The table below lists the minimum direct gap and effective electron mass of 8 crystals that contain selenium, all calculated with AM05 in Quantum ESPRESSO. We did not relax the structures with the same method: that step had already been done with PBEsol.

| crystal | structure | minimum direct gap (eV) | electron mass (mₑ) |
|---|---|---|---|
| ZnPbSeS | P3m1 | 1.2 | 0.60 |
| ZrHfSe2O2 | Pmm2 | 0.7 | 0.23 |
| Mg3Se2S | I-4m2 | 2.8 | 0.21 |
| CaZnCdSe3 | P3m1 | 1.0 | 0.12 |
| ZnBeCdSe3 | P3m1 | 1.1 | 0.12 |
| Zn5Te4Se | R3m | 0.7 | 0.10 |
| Cd3Se2S | I-4m2 | 0.7 | 0.07 |
| Cd5Te4Se | R3m | 0.4 | 0.06 |

If we compare two crystals, the one with the larger minimum direct gap will in most cases also have the larger effective electron mass. One exception: ZnBeCdSe3 has a larger minimum direct gap than ZrHfSe2O2 (1.1 eV against 0.7 eV), while its effective electron mass is smaller (0.12 mₑ against 0.23 mₑ). The effective electron mass ranges from 0.06 mₑ for Cd5Te4Se up to 0.60 mₑ for ZnPbSeS.